**Minimum direct gap, volume per atom and density, calculated for crystals of space group Cm that contain oxygen**

Using PBEsol in Quantum ESPRESSO, the minimum direct gap, volume per atom and density were calculated for 10 crystals of space group Cm that contain oxygen, and the results are tabulated below.

\begin{tabular}{lrrr}
\hline
crystal & minimum direct gap (eV) & volume per atom (Å³) & density (g/cm³) \\
\hline
InBiO3 & 2.770 & 15.91 & 7.8 \\
GaBiO3 & 2.781 & 12.90 & 8.4 \\
TaVMoO8 & 1.540 & 13.24 & 5.2 \\
Sc3InO6 & 3.707 & 12.18 & 4.7 \\
YAl2InO6 & 3.144 & 12.30 & 4.8 \\
MgNbVO6 & 2.565 & 11.59 & 4.2 \\
Al2SiGeO7 & 3.667 & 10.52 & 3.8 \\
MgZn3O4 & 1.264 & 11.82 & 5.0 \\
MgZn3Cd2O6 & 0.428 & 13.17 & 5.7 \\
Nb2B2SO7 & 1.155 & 10.02 & 4.9 \\
\hline
\end{tabular}

Values of density range from 3.8 g/cm³ for Al2SiGeO7 to 8.4 g/cm³ for GaBiO3. The volume per atom and the density broadly move together: crystals with a larger volume per atom generally have a higher density. TaVMoO8 and GaBiO3 run against this: TaVMoO8 has the larger volume per atom (13.24 Å³ against 12.90 Å³), yet its density is lower, 5.2 g/cm³ against 8.4 g/cm³. The density follows from the mean atomic mass in u over the volume per atom in Å³, multiplied by 1.6605 to convert to g/cm³.